Calculated lattice parameter a, estimated Vickers hardness, Debye temperature and elastic constant C12 of crystals with the zinc-blende structure

The table lists 8 crystals with the zinc-blende structure with their lattice parameter a, estimated Vickers hardness, Debye temperature and elastic constant C12. All values were calculated with WC in SIESTA.

| crystal | a (Å) | estimated Vickers hardness (GPa) | elastic Debye temperature (K) | C12 (GPa) |
|---|---|---|---|---|
| BAs | 4.812 | 18 | 653 | 60 |
| GaP | 5.475 | 8 | 438 | 59 |
| InN | 5.028 | 7 | 353 | 110 |
| AlP | 5.496 | 7 | 534 | 64 |
| GaAs | 5.706 | 6 | 329 | 49 |
| AlAs | 5.711 | 6 | 382 | 53 |
| InP | 5.916 | 5 | 292 | 52 |
| InSb | 6.554 | 3 | 195 | 35 |

Of all crystals here, BAs has the highest Debye temperature. Its value is 653 K. The lowest Debye temperature belongs to InSb, with 195 K. The estimated Vickers hardness and the Debye temperature tend to rise together. A higher estimated Vickers hardness usually comes with a higher Debye temperature. AlP and GaP are a counterexample. With 8 GPa against 7 GPa, GaP has the higher estimated Vickers hardness. But its Debye temperature is lower: 438 K, against 534 K for AlP. In the series AlP 534 K, GaP 438 K, InP 292 K, one element moves down its group. The Debye temperature falls at each step.